Results for crystals of space group P4/mmm that contain hydrogen: volume per atom and density

Calculations with PBE in VASP were carried out for 10 crystals of space group P4/mmm that contain hydrogen. The table gives the resulting volume per atom and density. Mean atomic masses are included for reference. They follow from the formula and are not outputs of the calculations.

<table>
<tr><th>crystal</th><th>mean atomic mass (u)</th><th>volume per atom (Å³)</th><th>density (g/cm³)</th></tr>
<tr><td>BeH4</td><td>3</td><td>6.13</td><td>0.7</td></tr>
<tr><td>Na6H5F</td><td>13</td><td>13.87</td><td>1.6</td></tr>
<tr><td>ZrH4</td><td>19</td><td>6.40</td><td>4.9</td></tr>
<tr><td>MgZrH4</td><td>20</td><td>8.85</td><td>3.7</td></tr>
<tr><td>ZnH2</td><td>22</td><td>9.02</td><td>4.1</td></tr>
<tr><td>GaH</td><td>35</td><td>12.34</td><td>4.8</td></tr>
<tr><td>CdH2</td><td>38</td><td>12.42</td><td>5.1</td></tr>
<tr><td>GaSnH3</td><td>38</td><td>11.98</td><td>5.3</td></tr>
<tr><td>HgH2</td><td>68</td><td>15.03</td><td>7.5</td></tr>
<tr><td>Hf3H4</td><td>77</td><td>14.75</td><td>8.7</td></tr>
</table>

There is a general tendency for the density to be higher in crystals with a higher mean atomic mass. Not every pair follows the trend, however. ZnH2 has a higher mean atomic mass than ZrH4, with 22 u compared with 19 u, but its density of 4.1 g/cm³ is lower than the 4.9 g/cm³ of ZrH4. In the case of ZnH2 and ZrH4, the heavier atoms of ZnH2 are more than offset by its volume per atom of 9.02 Å³, compared with 6.40 Å³. As a result, ZnH2 is the less dense of the two. Descending one group of the periodic table gives the series ZnH2 4.1 g/cm³, CdH2 5.1 g/cm³, HgH2 7.5 g/cm³. The density increases steadily along it.